### Computed mean nearest-neighbour distance and density for a set of crystals of three elements

I calculated the mean nearest-neighbour distance and density of 10 crystals of three elements with PBE, using VASP, and the values are collected below. The mean atomic mass is not a calculated result but follows from the formula.

```
crystal,mean nearest-neighbour distance (Å),mean atomic mass (u),density (g/cm³)
VSi5C6 (P-4m2),1.9006,21.95,3.405
LiNiO2 (C2/m),1.9584,24.41,4.694
SrCa2F6 (Immm),2.4073,31.31,3.486
ZrTi3N2 (Amm2),2.1172,43.81,5.438
Ti2TeS2 (I4_1md),2.4128,57.49,4.181
Co3SnC (Pm-3m),2.0804,61.50,9.000
AlNi2Ag (P3m1),2.5276,63.06,7.681
CdHgS2 (C2),2.4597,94.28,6.563
La2MgIn9 (P-3m1),3.3093,111.29,6.840
Pb5Te4Se (I4/mmm),3.2063,162.54,7.843
```

Co3SnC has the highest density in the table (9.000 g/cm³), and VSi5C6 has the lowest density (3.405 g/cm³). Most crystals with a higher density also have a higher mean atomic mass. An exception to this tendency: Co3SnC has a density of 9.000 g/cm³, above the 6.840 g/cm³ of La2MgIn9, but its mean atomic mass (61.50 u) is lower than that of La2MgIn9 (111.29 u). Since density is the mean atomic mass divided by the volume per atom, La2MgIn9 can be less dense than Co3SnC despite its heavier atoms. Each atom takes up 27.0 Å³, against 11.3 Å³.

I expect the PBE densities to be slightly low, since PBE usually overestimates volumes a little.